## Density, volume per atom and minimum direct gap of crystals of space group P3m1

Here we have 18 crystals of space group P3m1, and for each of them the density, volume per atom and minimum direct gap as calculated with PBEsol. The calculations were run in ABINIT.

| crystal | density (g/cm³) | volume per atom (Å³) | minimum direct gap (eV) |
|---|---|---|---|
| AlB3N4 | 3.42 | 7.006 | 4.74 |
| Si3SnC4 | 4.47 | 11.647 | 2.49 |
| MgSiN2 | 3.07 | 10.857 | 1.55 |
| Al4InBN6 | 4.18 | 10.508 | 1.24 |
| AlCuNF | 4.38 | 11.716 | 1.18 |
| ZnCd2S3 | 4.69 | 22.815 | 1.13 |
| B3Sb2P | 5.41 | 15.695 | 0.99 |
| InBN2 | 6.13 | 10.402 | 0.82 |
| Al2InAs3 | 4.44 | 24.546 | 0.78 |
| Al3SbAsP | 3.56 | 23.968 | 0.63 |
| Si3Ge | 3.16 | 20.611 | 0.63 |
| ZnCd5Te6 | 5.81 | 33.201 | 0.63 |
| B4Sb2AsP | 5.39 | 15.132 | 0.62 |
| BaZn2AsP | 5.53 | 22.448 | 0.45 |
| Al4Sb2AsP | 3.76 | 25.252 | 0.32 |
| Cd2HgS3 | 5.78 | 24.971 | 0.32 |
| BaGaSnH | 5.82 | 23.310 | 0.24 |
| AlGa2Sb3 | 5.12 | 28.763 | 0.23 |

The minimum direct gap and the volume per atom tend to run against each other. Where the minimum direct gap is larger, the volume per atom is mostly smaller. ZnCd5Te6 does not fit this tendency: its minimum direct gap is larger than that of BaGaSnH (0.63 eV against 0.24 eV), yet its volume per atom is larger (33.201 Å³ against 23.310 Å³). Another case runs against the tendency. ZnCd2S3 has a larger minimum direct gap than B4Sb2AsP, 1.13 eV compared with 0.62 eV, but its volume per atom of 22.815 Å³ is larger than the 15.132 Å³ found for B4Sb2AsP. Among the crystals, 5 contain nitrogen. Their mean minimum direct gap is 1.91 eV, whereas that of the others is 0.73 eV. No crystal in the table exceeds AlB3N4 in minimum direct gap, which reaches 4.74 eV there, and none falls below AlGa2Sb3, at 0.23 eV. A close match in minimum direct gap does not guarantee one in volume per atom. ZnCd5Te6 and B4Sb2AsP, at 0.63 eV and 0.62 eV, have volumes per atom of 33.201 Å³ and 15.132 Å³.